Calculations with PBEsol in VASP provided the minimum direct gap and formation energy for the 12 crystals that contain bromine in the following table. From the formula alone follows the mean atomic mass, so this column is not a calculated result.

```
crystal,structure,minimum direct gap (eV),formation energy (eV/atom),mean atomic mass (u)
Tl3I2Br,P4/mmm,1.676,-0.77,157.81
Cs2HgBr4,P2_1,2.331,-1.39,112.29
Cs2Pb2Br3Cl3,Pmmm,1.485,-1.47,102.63
Cs2Ag4IBrCl4,Pm,2.084,-0.96,87.16
Ag2SeBr6,Fm-3m,0.803,-0.08,86.02
CuAgBr2,P-4m2,0.345,-0.35,82.81
CsS3Br,R3m,1.450,-0.41,61.80
NaAgBrCl,P3m1,1.899,-0.99,61.55
Rb2Ca2BrCl5,Cmmm,4.640,-2.25,50.82
Na4Br3Cl,Pm-3m,4.256,-1.71,45.89
Na5Br4F,I4/mmm,3.383,-1.75,45.36
LiBr,wurtzite,4.827,-1.66,43.42
```

At 4.827 eV, the minimum direct gap of LiBr is the largest in the table, while CuAgBr2 has the smallest, 0.345 eV. Where the formation energy is higher, the minimum direct gap is in most cases smaller. For Cs2Ag4IBrCl4 and Cs2Pb2Br3Cl3, the tendency is reversed. Although Cs2Ag4IBrCl4 has the higher formation energy (-0.96 eV/atom against -1.47 eV/atom), its minimum direct gap of 2.084 eV is larger than that of Cs2Pb2Br3Cl3, 1.485 eV. Split by whether they contain silver, the crystals give mean values of minimum direct gap of 1.283 eV for the 4 that do and 3.006 eV for those that do not.